**Point defects in crystals that contain palladium and their maximum shift of a host atom and density of states near the Fermi level**

Each row of the table is one of 10 point defects in crystals that contain palladium. The columns give the maximum shift of a host atom and density of states near the Fermi level. These are results of PBE calculations in VASP 6.6.1.

```
crystal,crystal structure,defect,max. shift of a host atom (Å),DOS within 0.4 eV of the Fermi level (states/eV per atom)
PdPt2IrSi4,Pm,"Ir-on-Pt antisite (next to 2 Pd, 2 Pt and 6 Si), cell of 32 atoms",0.06,0.23
Ag3Pd,Cu3Au type,"Pd vacancy, cell of 31 atoms",0.02,0.29
HgPd,P4/mmm,"Hg vacancy, cell of 31 atoms",0.16,0.29
AlPd,CsCl type,"Al-on-Pd antisite, cell of 32 atoms",0.09,0.30
AgAuPd6Sn4,P-3m1,"Sn vacancy (next to 3 Ag and 8 Pd), cell of 35 atoms",0.77,0.43
PdRuSi4,R-3m,"Si vacancy (10-fold site), cell of 23 atoms",0.17,0.44
NiPdAs,P-62m,"Ni vacancy, cell of 26 atoms",0.06,0.59
LaPd5,P6/mmm,"La vacancy, cell of 35 atoms",0.13,0.85
CoPd,R-3m,"Pd-on-Co antisite, cell of 32 atoms",0.06,1.24
Co2PdPt,Cmmm,"Pd-on-Pt antisite, cell of 32 atoms",0.01,1.24
```

For these crystals, knowing the maximum shift of a host atom does not help to guess the density of states near the Fermi level.